## The electron–phonon coupling constant, density of states near the Fermi level, c-axis Drude plasma energy and basal-plane phonon-limited resistivity at 300 K of crystals of space group I4_1/amd

The table lists 10 crystals of space group I4_1/amd with their electron–phonon coupling constant, density of states near the Fermi level, c-axis Drude plasma energy and basal-plane phonon-limited resistivity at 300 K. All values were calculated with r2SCAN in the unnamed code.

```
crystal	electron–phonon coupling λ	DOS within 0.2 eV of the Fermi level (states/eV per atom)	c-axis Drude plasma energy (eV)	basal-plane phonon-limited resistivity at 300 K (μΩ cm)
Sc2N	0.6	0.935	2.85	111.34
LaGa2	0.8	0.604	3.79	67.12
Sc2O	0.3	0.579	3.11	63.91
NbAl	0.4	0.523	5.60	31.64
TiAl	0.2	0.481	3.13	28.89
MoB2	1.5	0.410	5.43	27.02
Sn	0.8	0.442	8.52	9.40
NbB2	0.7	0.320	7.96	9.20
TaB2	0.8	0.290	8.51	8.88
Si	0.9	0.331	10.93	6.90
```

Of all crystals in the table, Si has the highest c-axis Drude plasma energy and Sc2N the lowest. Crystals with a higher basal-plane phonon-limited resistivity at 300 K mostly have a lower c-axis Drude plasma energy. An exception to the trend: LaGa2 has a higher basal-plane phonon-limited resistivity at 300 K than Sc2O (67.12 μΩ cm against 63.91 μΩ cm), but a higher c-axis Drude plasma energy (3.79 eV against 3.11 eV).